For 16 films with (11-20) faces, the table gives the mean nearest-neighbour distance and surface energy obtained from PET-OMat-S calculations in UPET 0.3.1.

```
crystal           crystal structure   film  mean nearest-neighbour distance (Å)  surface energy (J/m²)
CoRh(11-20)                 WC type  7.8 Å                                2.503                    2.4
Ti4AlCoN2(11-20)              P-6m2  4.4 Å                                2.128                    2.2
TiTaSi2(11-20)                 R-3m  3.6 Å                                2.469                    1.7
Al3NiCu(11-20)                 P3m1  6.1 Å                                2.425                    1.4
Al2Ni(11-20)              CdI2 type  5.6 Å                                2.394                    1.4
AuPd(11-20)                 WC type  7.0 Å                                2.741                    1.2
Al3Cu4(11-20)                  R-3m  5.4 Å                                2.505                    1.2
CuAg(11-20)                    P3m1  6.9 Å                                2.551                    1.0
AlAs(11-20)                wurtzite  6.0 Å                                2.451                    0.7
In2AsP(11-20)                   R3m  8.6 Å                                2.585                    0.5
Ga3Sb2As(11-20)                P3m1  4.3 Å                                2.540                    0.4
In2SbP(11-20)                   R3m  8.9 Å                                2.641                    0.3
K2PtC2(11-20)                 P-3m1  7.6 Å                                2.065                    0.3
Si2GeC(11-20)                P6_3mc  8.6 Å                                2.015                    0.3
K4HgP2(11-20)                  R-3m  8.4 Å                                2.865                    0.3
In3As2N(11-20)                 P3m1  4.0 Å                                2.360                    0.2
```

The surface energy ranges from 0.2 J/m² for In3As2N(11-20) to 2.4 J/m² for CoRh(11-20). No clear link between the mean nearest-neighbour distance and the surface energy appears among these crystals. Although the mean nearest-neighbour distance of TiTaSi2(11-20) (2.469 Å) is close to that of AlAs(11-20) (2.451 Å), the surface energies are clearly apart, 1.7 J/m² and 0.7 J/m².